### Band gap and electron affinity of films with (010) faces that contain oxygen

Calculations with WC, run in SIESTA, gave the band gap and electron affinity of 10 films with (010) faces that contain oxygen, which are listed in the table. Before these calculations, the structures were relaxed with PBEsol.

```
crystal,crystal structure,film,band gap (eV),electron affinity (eV)
Li4SiGeO6(010),Cm,14.2 Å,4.149,1.811
AlHO2(010),Pnma,4.3 Å,3.860,4.566
LaYO3(010),P2_1/m,3.8 Å,3.725,0.739
ZrTiO4(010),P2_1/m,3.6 Å,3.500,4.088
LaY2ScO6(010),–,"8 Å, Sc at the surface",3.049,1.695
Ba2LaNbO6(010),C2/m,12.1 Å,3.006,1.766
La2ScInO6(010),P2_1/c,5.9 Å,2.921,2.344
LaLuY2O6(010),–,"8 Å, Lu at the surface",2.916,1.541
Ti2N2O(010),Cmc2_1,6.0 Å,2.260,2.348
TiGeO4(010),Cmmm,12.9 Å,1.295,6.428
```

Comparing the electron affinity with the band gap gave no clear pattern for the crystals in the table. The band gap ranged from 1.295 eV for TiGeO4(010) to 4.149 eV for Li4SiGeO6(010), so these two crystals had the smallest and the largest band gap in the set.